### Values of minimum direct gap and ionisation energy in films that contain indium

For 7 films that contain indium, we calculated the minimum direct gap and ionisation energy with PBEsol+D3(BJ), using Quantum ESPRESSO. The results are collected in the table below. Structural relaxation was carried out separately, with PBEsol, ahead of these calculations.

| crystal | crystal structure | film | minimum direct gap (eV) | ionisation energy (eV) |
|---|---|---|---|---|
| In2SbAs(110) | – | 9 Å, As at the surface | 0.626 | 4.7 |
| InSb(110) | – | 9 Å, Sb at the surface | 0.794 | 4.5 |
| GaInAs2(100) | – | 12 Å, As at the surface | 0.889 | 5.0 |
| Ga3In3SbAs5(100) | – | 12 Å, Sb at the surface | 0.914 | 4.9 |
| Ga2InN3(100) | Cmc2_1 | 9.9 Å | 1.261 | 6.1 |
| In2O3(0001) | R-3c | 12.1 Å | 1.288 | 6.4 |
| InHO2(100) | Pmn2_1 | 9.9 Å | 1.727 | 6.5 |

- The minimum direct gap ranges from 0.626 eV for In2SbAs(110) to 1.727 eV for InHO2(100).
- On the whole, the minimum direct gap rises with the ionisation energy.
- In2SbAs(110) and InSb(110) run against this pattern. In2SbAs(110) has the higher ionisation energy (4.7 eV vs. 4.5 eV), and still its minimum direct gap, 0.626 eV, is smaller than the 0.794 eV found for InSb(110).
- Averaged over the 3 crystals that contain antimony, the minimum direct gap is 0.778 eV. For the remaining crystals it is 1.291 eV.